This table collects PET-OMAD-S results for the formation energy, density and mean nearest-neighbour distance of 11 crystals that contain magnesium. I performed the calculations with UPET 0.3.1. The mean atomic mass in the table is not a result of the calculations but follows directly from each formula.

| crystal | structure | formation energy (eV/atom) | density (g/cm³) | mean nearest-neighbour distance (Å) | mean atomic mass (u) |
|---|---|---|---|---|---|
| MgHg4Te5 | I-4m2 | −0.267 | 7.08 | 2.8114 | 146.47 |
| Mg2TlHgPt2Si2 | P3m1 | −0.380 | 9.50 | 2.6375 | 112.49 |
| Mg2BeHg2Te5 | R3m | −0.394 | 5.77 | 2.6912 | 109.68 |
| MgHg3Se2S2 | Cm | −0.452 | 6.70 | 2.5246 | 106.02 |
| Lu2MgS4 | spinel | −1.754 | 5.20 | 2.5063 | 71.78 |
| MgScSe2I | I-4m2 | −1.217 | 4.08 | 2.6476 | 70.82 |
| MgCu2GeSe4 | I-4 | −0.460 | 5.04 | 2.4061 | 67.49 |
| Mg3Cd5Si4 | P-43m | 0.035 | 4.91 | 2.7357 | 62.28 |
| Mg3PbS4 | R3m | −1.115 | 3.39 | 2.4918 | 51.04 |
| Mg4SbNCl2 | I-4m2 | −0.866 | 3.26 | 2.3977 | 37.99 |
| MgBC | P-6m2 | −0.018 | 3.05 | 1.9176 | 15.71 |

I observe a tendency for the mean nearest-neighbour distance to increase along with the mean atomic mass, with some exceptions. An exception is found for MgHg3Se2S2 and Mg3Cd5Si4: the mean atomic mass of MgHg3Se2S2 is higher (106.02 u against 62.28 u), yet its mean nearest-neighbour distance is smaller (2.5246 Å against 2.7357 Å). MgHg4Te5 shows the largest mean nearest-neighbour distance in the table, 2.8114 Å, while MgBC shows the smallest, 1.9176 Å.